# Density, elastic constant C13 and maximum zone-centre phonon frequency without LO shift in a set of crystals of space group R-3 that contain oxygen

The table lists the density, elastic constant C13 and maximum zone-centre phonon frequency without LO shift of 9 crystals of space group R-3 that contain oxygen. All values were calculated with SevenNet-l3i5 in SevenNet.

```
crystal        density (g/cm³)  C13 (GPa)  max. phonon at Γ, no LO shift (cm⁻¹)
La2HfPbO6                7.556      46.51                                 623.4
La2AlBiO6                7.178      51.26                                 580.0
La2TiPbO6                6.756      36.61                                 616.0
La2ZrPbO6                6.578      41.81                                 610.8
La2MgSiO6                6.222      95.75                                 736.6
Ba6Na2BiSbO12            5.957      40.99                                 557.4
Y2CdSiO6                 5.655      54.70                                 692.4
Na2TaNbO6                5.609      82.49                                 887.8
Al3InO6                  4.672      63.12                                 702.9
```

The table shows a tendency. The maximum zone-centre phonon frequency without LO shift mostly grows with the elastic constant C13. La2AlBiO6 and La2TiPbO6 form an exception. La2AlBiO6 has the higher elastic constant C13 of the two, with 51.26 GPa against 36.61 GPa. Its maximum zone-centre phonon frequency without LO shift, however, is lower, with 580.0 cm⁻¹ against 616.0 cm⁻¹.

La2MgSiO6 has the highest elastic constant C13 in the table, at 95.75 GPa. La2TiPbO6 has the lowest, at 36.61 GPa. Take La2TiPbO6 36.61 GPa, La2ZrPbO6 41.81 GPa, La2HfPbO6 46.51 GPa. These crystals differ in one element only, which moves down its group. The elastic constant C13 rises every time. Consider the 3 crystals that contain lead. Their elastic constant C13 has a mean of 41.64 GPa. The other crystals have a mean elastic constant C13 of 64.72 GPa.